Point defects in crystals that contain iridium compared by distance to the site's neighbours and change in volume per atom

The table lists distance to the site's neighbours and change in volume per atom for 10 point defects in crystals that contain iridium, calculated with PET-OMat-S in UPET 0.3.1.

| crystal | crystal structure | defect | mean distance to neighbours (Å) | change in volume (%) |
|---|---|---|---|---|
| Co5Ir3 | Fmm2 | 8.33% Au, −3.6% biaxial strain in the (100) plane | 2.5936 | 1.146 |
| HfIr3 | Cu3Au type | Mn-doped, cell of 32 atoms | 2.7272 | -1.245 |
| SrIr2 | cubic Laves | Ag-doped, cell of 24 atoms | 2.8632 | 1.154 |
| NiIrSi2 | Pmn2_1 | 12.5% Pt | 2.6584 | 1.226 |
| Pt3IrSi3Ge | Pm | 8.33% Ga | 2.7304 | 0.739 |
| CeIr2Si2 | P4/nmm | Ga-doped, cell of 30 atoms | 2.5317 | 0.880 |
| YIr2 | cubic Laves | Cu-doped, cell of 24 atoms | 2.6570 | -0.595 |
| LiGa2Ir | I4/mmm | 12.5% Pd, +1.5% biaxial strain in the (001) plane | 2.8427 | 0.407 |
| Co3IrRu | Cm | 14.3% Cu | 2.5844 | 0.139 |
| Al8Co3Ir5 | Amm2 | 10% Pd | 2.6042 | 0.412 |

NiIrSi2 with 12.5% Pt has the largest change in volume per atom in the table (1.226 %), and Mn-doped HfIr3 has the smallest change in volume per atom (-1.245 %). Here the distance to the site's neighbours gives no clear indication of the change in volume per atom. For Co5Ir3 with 8.33% Au, the distance to the site's neighbours is 2.5936 Å and the change in volume per atom is 1.146 %. For Co3IrRu with 14.3% Cu, they are 2.5844 Å and 0.139 %. The distances to the site's neighbours nearly agree, while the changes in volume per atom do not.